### Computed maximum shift of a host atom and outward shift of the neighbours of point defects in crystals that contain arsenic

We calculated maximum shift of a host atom and outward shift of the neighbours for 14 point defects in crystals that contain arsenic. The runs used PBEsol in VASP. Results are in the table.

```
crystal,crystal structure,defect,max. shift of a host atom (Å),mean outward shift of neighbours (Å)
AlIn2SbAs2,P3m1,"Sb-on-Al antisite, cell of 24 atoms",0.3,0.192
AlInAs2,R3m,"Al-on-As antisite (next to 1 Al and 3 In), cell of 28 atoms",0.2,0.018
MoAs,P6_3/mmc,"As vacancy, cell of 31 atoms",0.1,0.013
GaAs,zinc blende,"Ga-on-As antisite, cell of 32 atoms",0.0,-0.015
Ba2AuPtAs2,P-6m2,"Au vacancy, cell of 23 atoms",0.0,-0.025
Al5InSb3As3,P3m1,"Al-on-Sb antisite (site 3 of 3), cell of 36 atoms",0.1,-0.072
CrAsBr,R3m,"As-on-Br antisite (site 1 of 2), cell of 24 atoms",0.2,-0.225
GaAl3As4,Cm,"Ga vacancy, cell of 31 atoms",0.3,-0.242
Al2Ga2InAs5,R3m,"Ga vacancy (site 2 of 2), cell of 29 atoms",0.3,-0.245
Al6As5P,P3m1,"As vacancy (site 4 of 5), cell of 47 atoms",0.5,-0.250
In5AsP4,R3m,"In vacancy (site 5 of 5), cell of 29 atoms",0.5,-0.278
Al5As4P,Cm,"As vacancy (site 4 of 4), cell of 29 atoms",0.5,-0.296
AlInSbAs,P3m1,"In vacancy (next to 4 As), cell of 35 atoms",0.4,-0.325
GaIn4Sb3As2,R3m,"In vacancy (next to 1 As and 3 Sb), cell of 29 atoms",0.6,-0.560
```

- The outward shift of the neighbours of the Sb-on-Al antisite in AlIn2SbAs2 is the largest in the set (0.192 Å). The outward shift of the neighbours of the In vacancy in GaIn4Sb3As2 is the smallest (-0.560 Å).
- In most cases, a larger maximum shift of a host atom goes with a smaller outward shift of the neighbours.
- The trend fails for the Sb-on-Al antisite in AlIn2SbAs2 and the Al-on-Sb antisite in Al5InSb3As3. Of the two, the Sb-on-Al antisite in AlIn2SbAs2 has the larger maximum shift of a host atom, at 0.3 Å against 0.1 Å. Yet its outward shift of the neighbours of 0.192 Å is larger than the -0.072 Å of the Al-on-Sb antisite in Al5InSb3As3.